Volume per atom, density of states near the Fermi level and formation energy for a set of crystals that contain niobium

The volume per atom, density of states near the Fermi level and formation energy of 10 crystals that contain niobium were calculated with r2SCAN+D3(BJ) in the unnamed code, and the results are collected in the following table.

```
crystal	structure	volume per atom (Å³)	DOS within 0.2 eV of the Fermi level (states/eV per atom)	formation energy (eV/atom)
LiNbNCl	P-6m2	12.97	0.503	-1.0756
NbTeS	R3m	23.24	0.992	-0.8848
NbH5	I4/m	5.94	0.289	0.5656
HfNb3N4	I4/mmm	10.83	0.455	-1.3715
NbPtSe3S	P3m1	21.48	0.413	-0.7386
NbWTe2S2	P-6m2	22.13	0.651	-0.6769
NbMoS4	P-6m2	18.65	0.448	-1.1547
NbSnS4	P-6m2	21.00	0.604	-0.7478
Hf2TiNbN2	Amm2	13.98	0.400	-1.3292
Ti3NbSi4	Pmmm	14.44	0.526	-0.5389
```

Among these crystals, NbTeS has the highest density of states near the Fermi level (0.992 states/eV per atom) and NbH5 the lowest density of states near the Fermi level (0.289 states/eV per atom). A larger volume per atom is, for most entries, accompanied by a higher density of states near the Fermi level.

The trend does not hold for NbPtSe3S and LiNbNCl. Although the volume per atom of NbPtSe3S, 21.48 Å³, is larger than that of LiNbNCl, 12.97 Å³, the density of states near the Fermi level of NbPtSe3S (0.413 states/eV per atom) is lower than that of LiNbNCl (0.503 states/eV per atom). The mean density of states near the Fermi level is 0.622 states/eV per atom for the 5 crystals that contain sulfur and 0.435 states/eV per atom for all other crystals in the table. These calculations say nothing about whether all of the crystals can be made, and some exist only on paper.